**Poisson's ratio and minimum optical phonon frequency of crystals of two elements**

For 14 crystals of two elements, the Poisson's ratio and minimum optical phonon frequency given here were computed with rev-vdW-DF2, using VASP.

| crystal | structure | Poisson's ratio | min. optical phonon at Γ (cm⁻¹) |
|---|---|---|---|
| AlN | P-6m2 | 0.294 | −254 |
| SnSe | Cmcm | 0.274 | −45 |
| MgI2 | CdI2 type | 0.256 | 65 |
| As2O3 | Fd-3m | 0.193 | 81 |
| MnBr2 | CdI2 type | 0.279 | 86 |
| FeBr2 | CdI2 type | 0.273 | 92 |
| P2O3 | Fd-3m | 0.246 | 94 |
| NiBr2 | CdI2 type | 0.271 | 104 |
| ZrSe2 | CdI2 type | 0.208 | 105 |
| GeSe2 | CdI2 type | 0.297 | 107 |
| SnO | P4/nmm | 0.244 | 111 |
| TiSe2 | CdI2 type | 0.220 | 138 |
| PtSe2 | CdI2 type | 0.243 | 159 |
| NiO | P4/nmm | 0.349 | 170 |

Whatever the minimum optical phonon frequency, the Poisson's ratio varies without any evident dependence on it in this set. Although ZrSe2 and GeSe2 are almost equal in minimum optical phonon frequency (105 cm⁻¹ and 107 cm⁻¹), they differ markedly in Poisson's ratio (0.208 and 0.297). Negative values in the phonon table stand for imaginary frequencies, which show that the structure is not stable in this form.